## Crystals of space group I422 compared by formation energy and minimum direct gap

This brief covers 7 crystals of space group I422. For each, it gives formation energy and minimum direct gap. The values come from PBEsol calculations run in GPAW.

```
crystal	formation energy (eV/atom)	minimum direct gap (eV)
NaAgB2Se4	-0.2177	1.040
BaAl2Te4	-0.8483	1.642
NaAgB2S4	-0.4443	1.851
BaSrO4	-1.7628	2.486
SrMgO4	-1.5402	2.790
SrCaO4	-1.8710	3.066
CsKH2F4	-2.2925	6.503
```

No crystal here exceeds NaAgB2Se4 in formation energy, at -0.2177 eV/atom. None falls below CsKH2F4, at -2.2925 eV/atom. The trend is negative. A higher formation energy usually comes with a smaller minimum direct gap.

Compare NaAgB2S4 with BaAl2Te4. The formation energy of NaAgB2S4 is higher, at -0.4443 eV/atom against -0.8483 eV/atom. The minimum direct gap of NaAgB2S4 is larger, at 1.851 eV against 1.642 eV. This breaks the trend. Mean formation energy: -1.7247 eV/atom for the 3 crystals that contain oxygen, -0.9507 eV/atom for all others.